## Surface energy, ionisation energy and band gap for a set of films with (0001) faces that contain oxygen

The table below lists the surface energy, ionisation energy and band gap of 7 films with (0001) faces that contain oxygen, calculated with PBEsol in GPAW 26.7.0.

| crystal | crystal structure | film | surface energy (J/m²) | ionisation energy (eV) | band gap (eV) |
|---|---|---|---|---|---|
| Bi2O3(0001) | R-3c | 4.6 Å | 0.8 | 4.28 | 1.8 |
| Lu2O3(0001) | P-3m1 | 11.4 Å | 0.9 | 6.47 | 3.5 |
| In2O3(0001) | P3_121 | 9.8 Å | 1.4 | 6.93 | 0.6 |
| ZnSnO3(0001) | R-3 | 14.0 Å | 0.5 | 6.94 | 1.9 |
| Ga2O3(0001) | R-3c | 9.0 Å | 1.7 | 7.09 | 2.9 |
| Sc2O3(0001) | P-3m1 | 5.6 Å | 0.6 | 7.12 | 3.9 |
| CO2(0001) | P3_221 | 7.7 Å | -0.8 | 9.20 | 5.3 |

The band gap ranges from 0.6 eV for In2O3(0001) to 5.3 eV for CO2(0001). Crystals with a higher ionisation energy tend to have a larger band gap as well. Not every pair fits. Take ZnSnO3(0001) (ionisation energy 6.94 eV, band gap 1.9 eV) and Lu2O3(0001) (ionisation energy 6.47 eV, band gap 3.5 eV): ZnSnO3(0001) has the higher ionisation energy, yet its band gap is smaller.